Here we give the bulk modulus, volume per atom and transverse speed of sound of 15 crystals of three elements. The values come from MACE-MPA-0 calculations in MACE 0.3.16.

| crystal | structure | bulk modulus (GPa) | volume per atom (Å³) | transverse speed of sound (km/s) |
|---|---|---|---|---|
| RbAu3Se2 | P-3m1 | 8.8 | 31.665 | 0.71 |
| Li4MgHg3 | Im-3m | 28.0 | 18.340 | 1.47 |
| Sr3SiS | Imma | 28.6 | 34.426 | 1.61 |
| Li2MgHg | P4/mmm | 29.6 | 18.716 | 1.62 |
| RbOs2Se6 | Fd-3m | 37.8 | 27.992 | 1.58 |
| CdPb3S4 | Pm-3m | 50.6 | 25.788 | 1.87 |
| MgAlAu | half-Heusler | 66.2 | 20.237 | 1.86 |
| Y4P2S3 | P-6m2 | 69.7 | 25.000 | 2.58 |
| Co2CuTe4 | spinel | 71.3 | 22.153 | 2.03 |
| Ga3As2P | I-4m2 | 71.4 | 22.679 | 2.84 |
| ZrTeO | P2_13 | 130.2 | 17.827 | 2.15 |
| MnCd3O4 | P4/mmm | 132.3 | 13.155 | 2.53 |
| Pd3PtSi4 | Amm2 | 161.3 | 14.183 | 2.58 |
| TaSiC2 | R3m | 166.4 | 12.351 | 2.64 |
| Ta6WB7 | C2/m | 334.5 | 11.973 | 3.97 |

The bulk modulus is highest for Ta6WB7 (334.5 GPa) and lowest for RbAu3Se2 (8.8 GPa). As a rule, the bulk modulus is higher where the transverse speed of sound is higher. The rule does not always hold. ZrTeO and Y4P2S3 are a counterexample. With 2.58 km/s against 2.15 km/s, Y4P2S3 has the higher transverse speed of sound. But its bulk modulus is lower: 69.7 GPa, against 130.2 GPa for ZrTeO.